## Films that contain aluminium: calculated work function, surface energy and band gap

Below are calculated values of the work function, surface energy and band gap for 15 films that contain aluminium, obtained with LDA in GPAW 26.7.0.

```
crystal          crystal structure    film  work function (eV)  surface energy (J/m²)  band gap (eV)
AlGa2Sb3(11-20)               P3m1   6.5 Å                4.88                  0.694           0.00
NbAlN2(11-20)                 R-3m   5.7 Å                4.13                  3.213           0.00
Al5W(10-10)                 P6_322  12.6 Å                4.32                  2.255           0.00
Al2CoCu(010)                  Cmmm   5.6 Å                4.68                  2.215           0.00
AlNi(10-11)                 P6/mmm   4.8 Å                4.35                  2.581           0.00
MgAl2(11-20)                 P-3m1   5.9 Å                4.03                  0.916           0.00
Al5Co2(100)                   C2/m  11.1 Å                4.39                  1.733           0.00
MnAl2Ni(110)                P4/mmm   3.9 Å                4.71                  2.122           0.00
Al2CoRu(001)                  P2_1   4.7 Å                4.52                  2.206           0.00
Al5Cu2(010)                    P-1  11.3 Å                4.39                  1.180           0.00
Al3Co(111)              Cu3Au type  10.8 Å                4.45                  0.990           0.00
SrAlAg2Sb(100)                I4mm   8.9 Å                3.75                  0.943           0.00
AlCo(110)                CsCl type   7.9 Å                5.11                  2.552           0.00
AlIr(11-20)                   R-3m   7.0 Å                4.67                  2.462           0.00
NbAlRu2(110)                P4/mmm   4.3 Å                4.79                  2.543           0.00
```

NbAlN2(11-20) stands out with the highest surface energy, 3.213 J/m², whereas the lowest value, 0.694 J/m², is found for AlGa2Sb3(11-20). The surface energy does not follow the work function in any evident way here. AlNi(10-11) and Al5Cu2(010) have nearly the same work function (4.35 eV and 4.39 eV), yet their surface energy differs clearly, 2.581 J/m² against 1.180 J/m².